The table below lists the mean nearest-neighbour distance and effective electron mass of 11 crystals that contain tin, calculated with PBE in VASP 6.6.1. Unlike the other columns, the mean atomic mass is simply worked out from the formula.

\begin{tabular}{lrrrr}
\hline
crystal & structure & mean atomic mass (u) & mean nearest-neighbour distance (Å) & electron mass (mₑ) \\
\hline
SnSeS & I2\_12\_12\_1 & 76.58 & 2.484 & 0.3 \\
GeSn3O8 & P3m1 & 46.40 & 1.846 & 0.3 \\
Si2Sn2SO7 & Cm & 36.47 & 1.747 & 0.3 \\
BaCaSn2O6 & P4/mmm & 51.08 & 2.218 & 0.2 \\
GeSn3Bi4O14 & R-3m & 67.67 & 2.106 & 0.4 \\
Mg2SnS4 & Pnma & 42.22 & 2.456 & 0.3 \\
Cs2SnCl6 & Fm-3m & 66.36 & 2.772 & 0.7 \\
NaScSn2O6 & C2/m & 40.14 & 2.042 & 0.4 \\
Hf2Ge3SnN8 & Pm & 57.55 & 1.920 & 0.3 \\
SrSnSe2 & Imma & 91.07 & 3.090 & 0.1 \\
Sn3As4 & P-43m & 93.69 & 2.686 & 0.1 \\
\hline
\end{tabular}

At the top of the range in mean nearest-neighbour distance sits SrSnSe2 with 3.090 Å, and at the bottom Si2Sn2SO7 with 1.747 Å. In most cases, the crystal with the higher mean atomic mass also has the larger mean nearest-neighbour distance.

Against the tendency, the mean nearest-neighbour distance of Hf2Ge3SnN8 is smaller than that of Mg2SnS4 (1.920 Å against 2.456 Å), even though Hf2Ge3SnN8 has the higher mean atomic mass (57.55 u against 42.22 u). SnSeS and Cs2SnCl6 are another exception. SnSeS has the higher mean atomic mass (76.58 u against 66.36 u), yet its mean nearest-neighbour distance is smaller than that of Cs2SnCl6 (2.484 Å against 2.772 Å). GeSn3Bi4O14 and Cs2SnCl6 have nearly the same mean atomic mass (67.67 u and 66.36 u), but clearly different mean nearest-neighbour distance: 2.106 Å against 2.772 Å.